**Calculated mean nearest-neighbour distance, density of states near the Fermi level, work function and surface energy of films with (11-20) faces that contain copper**

Using the unnamed code with PBE, mean nearest-neighbour distance, density of states near the Fermi level, work function and surface energy were computed for 6 films with (11-20) faces that contain copper, and these values make up the table below.

```
crystal	crystal structure	film	mean nearest-neighbour distance (Å)	DOS within 0.2 eV of the Fermi level (states/eV per atom)	work function (eV)	surface energy (J/m²)
CuAuSnBi(11-20)	P3m1	6.7 Å	2.71	0.521	4.39	0.562
Al4CuIr(11-20)	R-3m	6.2 Å	2.48	0.523	4.46	1.373
Zn2Cu5(11-20)	R-3m	6.6 Å	2.51	0.388	4.30	1.350
Ni3CuSn2(11-20)	P-6m2	6.5 Å	2.56	0.720	4.47	0.892
CuBi(11-20)	NiAs type	8.8 Å	2.66	0.334	4.18	0.527
Co2Ni3Cu2(11-20)	R3m	5.0 Å	2.40	1.265	4.44	2.124
```

Density of states near the Fermi level and work function tend to move together here, a higher density of states near the Fermi level mostly coming with a larger work function. Compare Co2Ni3Cu2(11-20) with Al4CuIr(11-20). With 1.265 states/eV per atom against 0.523 states/eV per atom, Co2Ni3Cu2(11-20) has the higher density of states near the Fermi level, and still its work function is smaller: 4.44 eV against 4.46 eV.